# Minimum direct gap, electron affinity and ionisation energy of films with (001) faces from calculation

Calculations with VASP at the r2SCAN level yielded the minimum direct gap, electron affinity and ionisation energy reported below for 14 films with (001) faces. The crystal structures used in these calculations had previously been relaxed at the PBE level.

| crystal | crystal structure | film | minimum direct gap (eV) | electron affinity (eV) | ionisation energy (eV) |
|---|---|---|---|---|---|
| SnO2(001) | Pbcn | 5.3 Å | 1.2 | 6.47 | 7.690 |
| GeSnO4(001) | P2/c | 7.6 Å | 1.2 | 6.46 | 7.690 |
| CdO(001) | rock salt | 11.9 Å | 1.3 | 4.92 | 5.067 |
| SnSe2(001) | Fd-3m | 5.5 Å | 1.0 | 4.91 | 5.774 |
| ScNbO4(001) | I4_1/a | 8.0 Å | 3.8 | 4.27 | 7.912 |
| ZnAs(001) | Pbca | 11.5 Å | 1.0 | 4.05 | 4.912 |
| CdSb(001) | Pbca | 13.1 Å | 0.7 | 3.95 | 4.634 |
| Ge(001) | P4_32_12 | 8.9 Å, H-capped | 1.6 | 3.72 | 5.317 |
| PbTe(001) | rock salt | 13.1 Å | 1.4 | 3.39 | 4.814 |
| KSbS2(001) | C2/c | 5.9 Å | 1.7 | 3.34 | 5.080 |
| PbS(001) | rock salt | 12.0 Å | 1.7 | 2.98 | 4.668 |
| PbF2(001) | Pnma | 15.7 Å | 5.1 | 1.94 | 6.795 |
| La4Y2O9(001) | C2/m | 8.8 Å | 4.0 | 1.14 | 5.121 |
| SrCO3(001) | Pnma | 12.7 Å | 4.4 | 0.35 | 4.787 |

Of all entries, SnO2(001) shows the largest electron affinity, 6.47 eV, and SrCO3(001) the smallest, 0.35 eV. The minimum direct gap tends to decrease as the electron affinity increases, so that crystals whose electron affinity is larger mostly show a smaller minimum direct gap. For CdO(001) and CdSb(001) the tendency does not hold. With 4.92 eV, the electron affinity of CdO(001) is larger than the 3.95 eV of CdSb(001), yet its minimum direct gap, 1.3 eV, is larger than 0.7 eV. A mean electron affinity of 5.95 eV is found for the 3 crystals that contain tin, against 3.10 eV for the remaining crystals.